This table covers 12 crystals of space group I4_1/amd that contain oxygen. For each crystal it gives longitudinal speed of sound, mean nearest-neighbour distance, elastic constant C13 and elastic constant C11. The values come from PET-OMAD-S calculations run in UPET.

| crystal | longitudinal speed of sound (km/s) | mean nearest-neighbour distance (Å) | C13 (GPa) | C11 (GPa) |
|---|---|---|---|---|
| BaCu2O2 | 4.07 | 1.980 | 56.7 | 107 |
| SrCu2O2 | 4.35 | 1.949 | 73.3 | 104 |
| HfO2 | 5.21 | 2.047 | 143.4 | 360 |
| LuVO4 | 5.32 | 1.798 | 60.2 | 195 |
| LuAsO4 | 5.37 | 1.817 | 76.5 | 188 |
| YTaO4 | 5.45 | 1.917 | 85.5 | 243 |
| LuPO4 | 5.71 | 1.672 | 60.4 | 211 |
| YAsO4 | 6.60 | 1.817 | 90.8 | 232 |
| YPO4 | 7.33 | 1.676 | 94.1 | 262 |
| SnSiO4 | 7.69 | 1.712 | 142.6 | 364 |
| ScPO4 | 8.53 | 1.649 | 114.0 | 274 |
| ZrCO4 | 8.63 | 1.524 | 159.9 | 388 |

Sorting by longitudinal speed of sound gives a rough picture of the mean nearest-neighbour distance. Crystals with a higher longitudinal speed of sound mostly have a smaller mean nearest-neighbour distance. YTaO4 and LuVO4 are an example of an exception. Although the longitudinal speed of sound of YTaO4 is higher, at 5.45 km/s against 5.32 km/s, its mean nearest-neighbour distance is larger, at 1.917 Å against 1.798 Å. The comparison of SnSiO4 with LuPO4 gives another exception. SnSiO4 reaches the higher longitudinal speed of sound of the two, with 7.69 km/s for SnSiO4 and 5.71 km/s for LuPO4. For mean nearest-neighbour distance, the value of SnSiO4 is larger, with 1.712 Å for SnSiO4 and 1.672 Å for LuPO4. Consider the 3 crystals that contain phosphorus. Their longitudinal speed of sound averages 7.19 km/s. The remaining crystals average 5.85 km/s. The highest longitudinal speed of sound in the table is that of ZrCO4, 8.63 km/s. The lowest is that of BaCu2O2, 4.07 km/s.